Calculated mean nearest-neighbour distance, electron mean free path at 300 K and lattice parameter c of crystals of space group P-31m

The table lists 14 crystals of space group P-31m with their mean nearest-neighbour distance, electron mean free path at 300 K and lattice parameter c. All values were calculated with r2SCAN in the unnamed plane-wave code.

```
crystal	mean nearest-neighbour distance (Å)	electron mean free path at 300 K (nm)	c (Å)
Y6O	2.448	1.88	5.693
Sc6O	2.241	1.86	5.218
Nb2N	2.160	4.97	4.984
Nb6CN2	2.170	7.06	4.975
Nb2C	2.188	5.71	4.948
Ta2N	2.146	6.05	4.933
Ta6CN2	2.159	6.61	4.925
Ta2C	2.179	6.46	4.906
Mo2N	2.068	2.06	4.804
Ti2N	2.085	1.97	4.752
Mo2C	2.103	2.23	4.751
W2C	2.099	2.27	4.747
Ti6O	2.088	3.04	4.726
V6CN2	1.987	4.42	4.509
```

For these crystals, the mean nearest-neighbour distance and the electron mean free path at 300 K do not seem to be related. Group the crystals that contain tantalum. There are 3 of them, with a mean electron mean free path at 300 K of 6.37 nm. The others average 3.41 nm.